## Crystals of space group P4mm: calculated elastic constant C33, minimum optical phonon frequency and shear modulus

For 11 crystals of space group P4mm, the elastic constant C33, minimum optical phonon frequency and shear modulus were calculated in SevenNet 0.13.0 at the SevenNet-0 level and are listed below.

```
crystal,C33 (GPa),min. optical phonon at Γ (cm⁻¹),shear modulus (GPa)
ZrHfIr6B,355.9,54,64.7
SrZrS2F2,184.6,64,39.2
Fe2Co3Cu3,171.1,107,50.2
TiTaCr2C2,440.2,111,80.4
Li2Fe2AsP,66.8,149,27.9
Al5Ni3CuIr,186.6,36,27.7
Co2Ni3Cu3,199.0,62,49.9
TiNbCr2C2,417.5,124,77.5
Li2Cu4BiAsO8,60.6,83,16.9
TiVCr2C2,398.6,102,67.8
Co3Ni3Cu2,196.6,109,54.0
```

Of all entries, TiTaCr2C2 has the highest shear modulus at 80.4 GPa, while Li2Cu4BiAsO8 has the lowest at 16.9 GPa. By and large, elastic constant C33 increases along with shear modulus across these crystals. Against the tendency, Fe2Co3Cu3 shows a higher shear modulus than Al5Ni3CuIr (50.2 GPa vs. 27.7 GPa), while its elastic constant C33 is lower (171.1 GPa vs. 186.6 GPa). Shear modulus increases at every step of the series TiVCr2C2 67.8 GPa, TiNbCr2C2 77.5 GPa, TiTaCr2C2 80.4 GPa, where a single element moves down its group. Of the crystals in the table, 3 contain chromium. Their mean shear modulus is 75.2 GPa, compared with 41.3 GPa for the remainder.